### Computed minimum direct gap, volume per atom and density for crystals of space group R-3m

We calculated the minimum direct gap, volume per atom and density of 15 crystals of space group R-3m with rev-vdW-DF2, running the calculations in Quantum ESPRESSO. The table gathers the results. The mean atomic mass is listed for convenience. It is taken from the formula, not from the calculations.

```
crystal   minimum direct gap (eV)  volume per atom (Å³)  mean atomic mass (u)  density (g/cm³)
PbSb2Te4                     0.17                 33.24                 137.3             6.86
Bi2Se3                       0.19                 29.00                 131.0             7.50
Bi2Te3                       0.27                 34.69                 160.2             7.67
P2Te2Se                      0.43                 24.39                  79.2             5.39
Bi2S3                        0.57                 26.07                 102.8             6.55
La2Te2S                      1.06                 34.90                 113.0             5.38
MgPbI4                       1.88                 37.72                 123.2             5.42
SnPbI4                       1.89                 41.78                 138.9             5.52
HgCl2                        1.97                 26.06                  90.5             5.77
GePbI2F2                     2.10                 25.73                  95.3             6.15
ZrNCl                        2.11                 17.37                  46.9             4.48
SnPbCl4                      2.65                 30.36                  78.0             4.26
CdSnF4                       3.20                 14.86                  51.2             5.72
MgCl2                        5.34                 22.38                  31.7             2.35
CaCl2                        5.39                 27.35                  37.0             2.25
```

In this table, mean atomic mass and volume per atom tend to move in the same direction, with a higher mean atomic mass in most cases pairing with a larger volume per atom. P2Te2Se and CaCl2 run against this tendency. P2Te2Se has the higher mean atomic mass of the two (79.2 u and 37.0 u), while its volume per atom is smaller (24.39 Å³ and 27.35 Å³). Of all the crystals listed, SnPbI4 has the largest volume per atom and CdSnF4 the smallest volume per atom, with 41.78 Å³ and 14.86 Å³.